Calculations with r2SCAN+rVV10, run in the unnamed plane-wave code, supplied the change in volume per atom and substitution energy of the 8 bromine-doped crystals that contain sulfur collected in the table below.

| crystal | crystal structure | defect | change in volume (%) | substitution energy (eV) |
|---|---|---|---|---|
| TaS2 | R3m | Br-doped, cell of 24 atoms | 2.0 | -0.19 |
| Mo3TeSeS4 | Cm | Br-doped, cell of 45 atoms | 1.0 | 1.62 |
| WMoTe2S2 | P-6m2 | Br-doped, −1.6% biaxial strain in the (0001) plane, cell of 24 atoms | 1.0 | 1.09 |
| Pt2Sn3S10 | C2/m | Br-doped, cell of 45 atoms | 0.9 | 0.47 |
| Sn2Sb2Te4S | P-3m1 | Br-doped, cell of 36 atoms | 0.8 | -0.18 |
| Sn2SeS | Pmn2_1 | Br-doped, cell of 32 atoms | 0.6 | 0.47 |
| WMoS4 | P-3m1 | Br-doped, cell of 48 atoms | 0.4 | 2.00 |
| Mo4Te4Se3S | P3m1 | Br-doped, cell of 36 atoms | -0.7 | 0.45 |

The change in volume per atom spans a range from -0.7 % for Br-doped Mo4Te4Se3S up to 2.0 % for Br-doped TaS2. The change in volume per atom and the substitution energy show no clear connection in this table. A mean change in volume per atom of 0.3 % for the 3 crystals that contain selenium stands against 1.0 % for all the others. These are neutral defects, and their energies are measured against the pure elements with which atoms are exchanged.